Calculated with PBEsol in Quantum ESPRESSO, the formation energy and elastic constant C13 of 15 crystals of two elements are collected in the table below. No calculation is behind the mean atomic mass. It is fixed by the formula.

| crystal | formation energy (eV/atom) | C13 (GPa) | mean atomic mass (u) |
|---|---|---|---|
| SiSe2 (I-42d) | -0.4055 | 22 | 62.0 |
| GaSb (wurtzite) | -0.1116 | 23 | 95.7 |
| BAs (wurtzite) | -0.0136 | 29 | 42.9 |
| SiGe3 (P-4m2) | 0.0104 | 48 | 61.5 |
| AlNi (CsCl type) | -0.6599 | 87 | 42.8 |
| NiSb (NiAs type) | -0.3016 | 91 | 90.2 |
| TiAg (P4/nmm) | -0.0767 | 102 | 77.9 |
| TiS (NiAs type) | -1.6116 | 109 | 40.0 |
| HfPd2 (I4/mmm) | -0.8249 | 137 | 130.4 |
| PtS (P4_2/mmc) | -0.4677 | 140 | 113.6 |
| MoP (WC type) | -0.7654 | 167 | 63.5 |
| NbRh (P4/mmm) | -0.4348 | 183 | 97.9 |
| RhRu (P-3m1) | -0.0138 | 186 | 102.0 |
| ZrOs2 (P6_3/mmc) | -0.3734 | 205 | 157.2 |
| IrRu (P4/mmm) | -0.0270 | 244 | 146.6 |

- The highest elastic constant C13 in the table belongs to IrRu (244 GPa), the lowest to SiSe2 (22 GPa).
- By and large, elastic constant C13 increases along with mean atomic mass across these crystals.
- Against the tendency, GaSb shows a higher mean atomic mass than TiS (95.7 u vs. 40.0 u), while its elastic constant C13 is lower (23 GPa vs. 109 GPa).